# Density, mean nearest-neighbour distance and band gap for a set of crystals of space group R-3m that contain bismuth

Calculations with r2SCAN+D4 in VASP 6.6.1 give the density, mean nearest-neighbour distance and band gap of the 10 crystals of space group R-3m that contain bismuth listed here. The mean atomic mass in the table is not a result of the calculations but follows directly from the chemical formula.

| crystal | mean atomic mass (u) | density (g/cm³) | mean nearest-neighbour distance (Å) | band gap (eV) |
|---|---|---|---|---|
| Bi | 209 | 9.703 | 3.0724 | 0.00 |
| BiTe | 168 | 8.547 | 3.2187 | 0.00 |
| Bi3Se4 | 135 | 7.631 | 2.9035 | 0.00 |
| BiSbTe3 | 143 | 6.939 | 3.0626 | 0.50 |
| Bi2Te2Se | 150 | 7.509 | 3.0538 | 0.58 |
| Bi2Te2S | 141 | 7.294 | 3.0158 | 0.64 |
| Bi2Se3 | 131 | 7.449 | 2.8978 | 0.66 |
| Bi2Te3 | 160 | 7.536 | 3.1027 | 0.74 |
| Bi2S3 | 103 | 6.489 | 2.7750 | 1.05 |
| AgBiO2 | 87 | 7.947 | 2.1351 | 1.15 |

Crystals with a higher mean atomic mass tend to have a larger mean nearest-neighbour distance as well. The trend does not hold everywhere. Compared with BiTe, Bi has a higher mean atomic mass (209 u against 168 u), but its mean nearest-neighbour distance is smaller (3.0724 Å against 3.2187 Å). Among these crystals, the mean nearest-neighbour distance is largest for BiTe and smallest for AgBiO2, at 3.2187 Å and 2.1351 Å respectively.